Below are the bulk modulus and Young's modulus of 12 crystals that contain niobium. Every value was computed with PBEsol using the unnamed code.

<table>
<tr><th>crystal</th><th>bulk modulus (GPa)</th><th>Young's modulus (GPa)</th></tr>
<tr><td>TiTaNbC3 (Imm2)</td><td>311.2</td><td>532.7</td></tr>
<tr><td>TiNb2C3 (P-3m1)</td><td>301.6</td><td>518.4</td></tr>
<tr><td>HfNbC2 (P4/nmm)</td><td>282.0</td><td>502.0</td></tr>
<tr><td>Ta2NbWO8 (Imm2)</td><td>270.4</td><td>272.3</td></tr>
<tr><td>Ta2NbRu3 (P4/mmm)</td><td>246.3</td><td>219.6</td></tr>
<tr><td>Nb4CN (P2_1/m)</td><td>242.8</td><td>308.3</td></tr>
<tr><td>Nb2SiO (Imm2)</td><td>206.6</td><td>214.9</td></tr>
<tr><td>Nb6AlIr (Pm-3)</td><td>204.1</td><td>247.1</td></tr>
<tr><td>TaNbAg2O6 (R3)</td><td>171.8</td><td>112.8</td></tr>
<tr><td>Li2TaNbO6 (P4/m)</td><td>155.4</td><td>253.1</td></tr>
<tr><td>LaYNb2O8 (C2)</td><td>140.8</td><td>157.3</td></tr>
<tr><td>NbInS4 (I-4)</td><td>13.8</td><td>23.2</td></tr>
</table>

A higher Young's modulus tends to go with a higher bulk modulus, although not in every case. This does not hold for Li2TaNbO6 and Nb2SiO. The Young's modulus of Li2TaNbO6 is higher (253.1 GPa against 214.9 GPa), but its bulk modulus of 155.4 GPa is lower than the 206.6 GPa of Nb2SiO. The mean Young's modulus is 465.4 GPa for the 4 crystals that contain carbon and 187.5 GPa for all the others. The Young's modulus is highest for TiTaNbC3 and lowest for NbInS4, at 532.7 GPa and 23.2 GPa respectively.